Crystals of space group P-6m2: minimum optical phonon frequency, Fermi velocity and density

Let's look at 12 crystals of space group P-6m2. We use VASP 6.6.1 with PBEsol to calculate their minimum optical phonon frequency, Fermi velocity and density, and the table sums them up.

```json
[
  {"crystal": "HfAlW", "min. optical phonon at Γ (cm⁻¹)": -72.10, "mean Fermi velocity (×10⁵ m/s)": 6.15, "density (g/cm³)": 12.47},
  {"crystal": "MgCuSe2", "min. optical phonon at Γ (cm⁻¹)": 51.58, "mean Fermi velocity (×10⁵ m/s)": 3.80, "density (g/cm³)": 4.71},
  {"crystal": "InAu2Sb", "min. optical phonon at Γ (cm⁻¹)": 56.92, "mean Fermi velocity (×10⁵ m/s)": 9.62, "density (g/cm³)": 11.71},
  {"crystal": "BaAlGa", "min. optical phonon at Γ (cm⁻¹)": 85.48, "mean Fermi velocity (×10⁵ m/s)": 2.95, "density (g/cm³)": 4.49},
  {"crystal": "NiRh3", "min. optical phonon at Γ (cm⁻¹)": 101.20, "mean Fermi velocity (×10⁵ m/s)": 2.80, "density (g/cm³)": 11.84},
  {"crystal": "CrNi3", "min. optical phonon at Γ (cm⁻¹)": 101.85, "mean Fermi velocity (×10⁵ m/s)": 2.22, "density (g/cm³)": 8.99},
  {"crystal": "InCu2Sb", "min. optical phonon at Γ (cm⁻¹)": 111.51, "mean Fermi velocity (×10⁵ m/s)": 10.08, "density (g/cm³)": 8.24},
  {"crystal": "NiIrRu2", "min. optical phonon at Γ (cm⁻¹)": 128.89, "mean Fermi velocity (×10⁵ m/s)": 4.02, "density (g/cm³)": 14.54},
  {"crystal": "TiTaSi2", "min. optical phonon at Γ (cm⁻¹)": 134.77, "mean Fermi velocity (×10⁵ m/s)": 6.63, "density (g/cm³)": 7.82},
  {"crystal": "W2SiGe", "min. optical phonon at Γ (cm⁻¹)": 144.81, "mean Fermi velocity (×10⁵ m/s)": 4.68, "density (g/cm³)": 12.83},
  {"crystal": "W2SiB", "min. optical phonon at Γ (cm⁻¹)": 149.05, "mean Fermi velocity (×10⁵ m/s)": 3.84, "density (g/cm³)": 13.11},
  {"crystal": "ZrVC2", "min. optical phonon at Γ (cm⁻¹)": 270.99, "mean Fermi velocity (×10⁵ m/s)": 4.10, "density (g/cm³)": 5.41}
]
```

The Fermi velocity runs from 2.22 ×10⁵ m/s for CrNi3 up to 10.08 ×10⁵ m/s for InCu2Sb. If we plot density against Fermi velocity for these crystals, we get no clear pattern.

Look at the phonon frequencies in this table. A negative number here stands for an imaginary frequency, and that tells us the structure is not stable in this form.